# Notes on Debye temperature and Young's modulus of crystals that contain phosphorus

The table below lists the Debye temperature and Young's modulus of 8 crystals that contain phosphorus, which I calculated with PBE+D3(BJ) in Quantum ESPRESSO.

| crystal | elastic Debye temperature (K) | Young's modulus (GPa) |
|---|---|---|
| AlBPN (R3m) | 924 | 293.1 |
| B2PN (Cm) | 968 | 280.3 |
| GaBP2 (R3m) | 608 | 194.7 |
| AlB2PN2 (Cm) | 650 | 123.1 |
| Ga2AsP (P-4m2) | 376 | 117.9 |
| P2Se3 (R-3m) | 315 | 81.3 |
| InP (zinc blende) | 290 | 81.0 |
| In2AsP (P-4m2) | 258 | 72.6 |

On the whole, the Young's modulus is higher where the Debye temperature is higher. B2PN and AlBPN go against this. B2PN has the higher Debye temperature of the two, 968 K compared with 924 K, but its Young's modulus, 280.3 GPa, is lower than the 293.1 GPa of AlBPN. AlBPN has the highest Young's modulus in the table, 293.1 GPa, and In2AsP has the lowest Young's modulus, 72.6 GPa.